Mean nearest-neighbour distance and density of crystals of space group C2/c that contain nitrogen

For 10 crystals of space group C2/c that contain nitrogen, the mean nearest-neighbour distance and density were computed at the PBEsol level in the unnamed plane-wave code and are listed here. The mean atomic mass needed no calculation beyond the formula.

```
crystal   mean nearest-neighbour distance (Å)  mean atomic mass (u)  density (g/cm³)
Ca2VN3                                  1.986                  28.9              3.5
Sc2AlN3                                 2.124                  26.5              4.3
Sc3GaN4                                 2.191                  32.6              5.0
BaN2                                    1.684                  55.1              5.2
Sc2GaN3                                 2.172                  33.6              5.2
Sc3InN4                                 2.207                  38.2              5.5
Ti2CrN3                                 2.062                  31.6              5.8
Sc2InN3                                 2.219                  41.1              5.9
ZrHfTiN3                                2.178                  59.9              9.1
Lu3InN4                                 2.320                  87.0             11.1
```

In most cases, the crystals with the higher density also showed the higher mean atomic mass. Ti2CrN3 and BaN2 went against the tendency. The density was higher for Ti2CrN3 (5.8 g/cm³) than for BaN2 (5.2 g/cm³), while the mean atomic mass of Ti2CrN3 (31.6 u) was lower than that of BaN2 (55.1 u). BaN2 came out less dense than Ti2CrN3 despite its heavier atoms. The reason was its larger volume per atom, 17.8 Å³ compared with 9.0 Å³. The density was highest for Lu3InN4 (11.1 g/cm³) and lowest for Ca2VN3 (3.5 g/cm³). The 3 crystals that contain indium had a mean density of 7.5 g/cm³, the others one of 5.4 g/cm³.